The following values of density and volume per atom were calculated for 8 crystals that contain titanium with vdW-DF-cx, using SIESTA 5.4.2.

```
crystal             density (g/cm³)  volume per atom (Å³)
ZrTiN (Pmn2_1)                 6.04                  14.0
TiCo2Sn (Heusler)              8.64                  13.7
TiS (NiAs type)                4.56                  14.6
TiSi (Pnma)                    4.28                  14.7
TiSn3O8 (I-42m)                6.50                  11.3
SrTi2PbO6 (P4/mmm)             6.69                  12.1
TiNbSi2 (Cmmm)                 5.39                  15.2
Ti3MoS8 (P-6m2)                3.73                  18.4
```

Crystals with a higher density tend to have a smaller volume per atom. TiCo2Sn and TiSn3O8 run against this tendency: TiCo2Sn has the higher density (8.64 g/cm³ against 6.50 g/cm³), yet its volume per atom is larger (13.7 Å³ against 11.3 Å³). The mean atomic mass of TiCo2Sn is 71.11 u, against 44.33 u for TiSn3O8. This is why TiCo2Sn is denser than TiSn3O8 even though its volume per atom is larger.